We ran PBEsol calculations in GPAW on 10 films with (100) faces and collected their ionisation energy and band gap in the table below.

```
crystal          crystal structure                     film  ionisation energy (eV)  band gap (eV)
KMg3In2Bi3(100)                  –   7 Å, In at the surface                    4.54          0.167
BaHfTe3(100)                  Pnma                    4.0 Å                    4.64          0.279
Si2GeC(100)                 Pmn2_1                    8.5 Å                    4.83          0.316
AlIn2P3(100)                 I-4m2                    6.1 Å                    5.32          0.430
Sc3AlN4(100)                I4/mmm                    6.6 Å                    3.67          0.526
GaIn2Sb3(100)                 Imm2                    4.5 Å                    4.82          1.009
CdPbSe2(100)                Pmn2_1                    4.0 Å                    5.18          1.022
ScInO3(100)                   C2/m                    5.7 Å                    6.17          1.980
TiO2(100)                   rutile                    6.9 Å                    7.82          2.153
Mg2Ge3O8(100)                    –  10 Å, Mg at the surface                    5.53          3.193
```

The largest band gap belongs to Mg2Ge3O8(100), with 3.193 eV, and the smallest band gap to KMg3In2Bi3(100), with 0.167 eV. Crystals with a larger band gap tend to have a higher ionisation energy as well, though this is a tendency and not a strict rule. An exception to watch for is Sc3AlN4(100). Its band gap of 0.526 eV is above the 0.279 eV of BaHfTe3(100), and still its ionisation energy (3.67 eV) is lower than that of BaHfTe3(100) (4.64 eV). Averaged over the 3 crystals that contain oxygen, the band gap is 2.442 eV, compared with 0.536 eV for the remaining ones.